# Table of surface energy, band gap, mean nearest-neighbour distance and electron affinity for films that contain bromine

Here you find calculated surface energy, band gap, mean nearest-neighbour distance and electron affinity for 11 films that contain bromine. The method is PBEsol, and the program is GPAW.

| crystal | crystal structure | film | surface energy (J/m²) | band gap (eV) | mean nearest-neighbour distance (Å) | electron affinity (eV) |
|---|---|---|---|---|---|---|
| SrBrF(100) | P4/nmm | 6.3 Å | 0.53 | 3.87 | 2.657 | 1.63 |
| PbBrF(100) | P4/nmm | 8.3 Å | 0.24 | 3.26 | 2.535 | 3.19 |
| LiBr(10-10) | wurtzite | 14.3 Å | 0.19 | 4.82 | 2.484 | 2.26 |
| Cs2BrCl(11-20) | R-3m | 10.0 Å | 0.18 | 4.03 | 3.372 | 1.34 |
| CsAuBr3(100) | I4/mmm | 15.3 Å | 0.14 | 0.88 | 2.735 | 5.24 |
| Cs5Br4Cl(100) | I4/m | 16.9 Å | 0.13 | 4.08 | 3.473 | 1.38 |
| Rb2CuBr2Cl2(001) | Cmce | 7.1 Å | 0.13 | 0.47 | 2.585 | 5.43 |
| Rb2IBr(110) | P4/mmm | 14.2 Å | 0.08 | 4.02 | 3.467 | 1.73 |
| Cs2Ga2Br3Cl3(110) | Fmm2 | 7.5 Å | 0.08 | 2.56 | 2.560 | 3.11 |
| CuBr(110) | zinc blende | 7.9 Å | 0.06 | 1.14 | 2.387 | 4.20 |
| YTlBr4(010) | Cmmm | 10.5 Å | 0.03 | 3.04 | 2.846 | 3.59 |

LiBr(10-10) has the largest band gap in the table, with 4.82 eV. Rb2CuBr2Cl2(001) has the smallest band gap, with 0.47 eV. As a rule, a larger electron affinity comes with a smaller band gap. There may be exceptions. The trend is not strict. For LiBr(10-10) the electron affinity is 2.26 eV, for SrBrF(100) it is 1.63 eV. So LiBr(10-10) has the larger electron affinity. But the band gap of LiBr(10-10) (4.82 eV) is larger than that of SrBrF(100) (3.87 eV).